For 7 crystals that contain bromine, the band gaps were calculated with revTPSS in VASP and are given in the table. The crystal structures had been relaxed beforehand with a different method, PBEsol. The mean atomic mass is not a result of the calculations but follows from the formula.

```
crystal     structure  mean atomic mass (u)  band gap (eV)
Li6Br3N         Fm-3m                    30          2.394
Ni2PBr           P3m1                    57          0.000
CaBr2            Pnnm                    67          4.889
In2PBr         Pmn2_1                    85          0.989
Cs2AgAsBr6     P4/mmm                    93          0.000
SrHfBr2         P-3m1                   106          0.000
PbBr2          rutile                   122          2.648
```

Within this table, the band gap cannot be read from the mean atomic mass.